# Crystals that contain titanium: minimum optical phonon frequency, maximum zone-centre phonon frequency without LO shift and mean nearest-neighbour distance from calculations

What you see in the table are the minimum optical phonon frequency, maximum zone-centre phonon frequency without LO shift and mean nearest-neighbour distance of 13 crystals that contain titanium, calculated with r2SCAN+D3(BJ) using the unnamed code.

| crystal | structure | min. optical phonon at Γ (cm⁻¹) | max. phonon at Γ, no LO shift (cm⁻¹) | mean nearest-neighbour distance (Å) |
|---|---|---|---|---|
| Ti3Te5Se | R3 | 90.0 | 277.6 | 2.66 |
| TiSe2 | R3m | 87.3 | 309.2 | 2.57 |
| HfTiSe6 | Pm | 36.7 | 333.3 | 2.49 |
| Ti3SeS5 | R3 | 98.9 | 373.2 | 2.43 |
| TiS2 | R3m | 128.4 | 385.9 | 2.43 |
| TiO2 | I4_1/amd | 142.8 | 636.6 | 1.93 |
| Ti2AlCuO6 | R3 | 89.8 | 735.8 | 1.89 |
| TiO2 | R3m | -262.9 | 761.1 | 1.99 |
| BaSrTi2O6 | P4mm | -82.5 | 775.2 | 2.08 |
| TiO2 | P4_2/mnm | 87.0 | 821.0 | 1.94 |
| TiO2 | P6_222 | -49.1 | 996.4 | 1.81 |
| HfTiO6 | Pm | 140.8 | 997.6 | 1.77 |
| TiGeO4 | P6_3mc | -65.7 | 1058.0 | 1.74 |

In general, a higher maximum zone-centre phonon frequency without LO shift comes with a smaller mean nearest-neighbour distance in this table, with some exceptions. BaSrTi2O6 and TiO2 (I4_1/amd) go against the trend. BaSrTi2O6 has the higher maximum zone-centre phonon frequency without LO shift of the two (775.2 cm⁻¹ versus 636.6 cm⁻¹), but its mean nearest-neighbour distance of 2.08 Å is larger than the 1.93 Å we get for TiO2 (I4_1/amd). One thing to watch for in this table: a negative frequency is how the code reports an imaginary one. If you see it, the structure isn't stable in this form.